**Comparing transverse speed of sound, shear modulus, Poisson's ratio and longitudinal speed of sound across crystals that contain cadmium**

The following table covers 12 crystals that contain cadmium. It shows their calculated transverse speed of sound, shear modulus, Poisson's ratio and longitudinal speed of sound, obtained with r2SCAN in the unnamed plane-wave code.

| crystal | structure | transverse speed of sound (km/s) | shear modulus (GPa) | Poisson's ratio | longitudinal speed of sound (km/s) |
|---|---|---|---|---|---|
| Zn2Cd3Hg3Se8 | Cmm2 | 1.639 | 17.31 | 0.36 | 3.46 |
| MgCd3Se2S2 | P3m1 | 1.899 | 16.55 | 0.36 | 4.10 |
| CdO | zinc blende | 1.547 | 15.64 | 0.43 | 4.44 |
| CdPbS2 | C2/m | 2.043 | 28.33 | 0.31 | 3.89 |
| Zn2Cd2SeS3 | P3m1 | 2.175 | 22.51 | 0.34 | 4.43 |
| CdCu2SnTe4 | Aem2 | 1.651 | 16.15 | 0.34 | 3.37 |
| KCdF3 | cubic perovskite | 2.424 | 24.12 | 0.34 | 4.88 |
| BaNa2CdSb2 | Pmc2_1 | 1.738 | 14.33 | 0.29 | 3.20 |
| CdPb5S6 | C2/m | 1.952 | 27.57 | 0.29 | 3.58 |
| Ti3CdC | Pm-3m | 4.308 | 109.71 | 0.21 | 7.14 |
| Mg2ZnCdO4 | Pm | 2.835 | 37.73 | 0.36 | 6.08 |
| CdO | wurtzite | 1.525 | 15.27 | 0.43 | 4.28 |

Sorting the rows by transverse speed of sound reveals a pattern. Crystals whose transverse speed of sound is higher tend to have a shear modulus that is higher, though not in every case. Zn2Cd2SeS3 and CdPb5S6 go against this tendency. Zn2Cd2SeS3 has the higher transverse speed of sound of the two (2.175 km/s and 1.952 km/s), but its shear modulus of 22.51 GPa is lower than that of CdPb5S6, which is 27.57 GPa. The same kind of exception appears for KCdF3 and CdPbS2. Although KCdF3 has the higher transverse speed of sound of the two (2.424 km/s against 2.043 km/s), its shear modulus of 24.12 GPa is lower than that of CdPbS2, which is 28.33 GPa. The highest shear modulus in this set belongs to Ti3CdC, and the lowest shear modulus belongs to BaNa2CdSb2. Their values are 109.71 GPa and 14.33 GPa.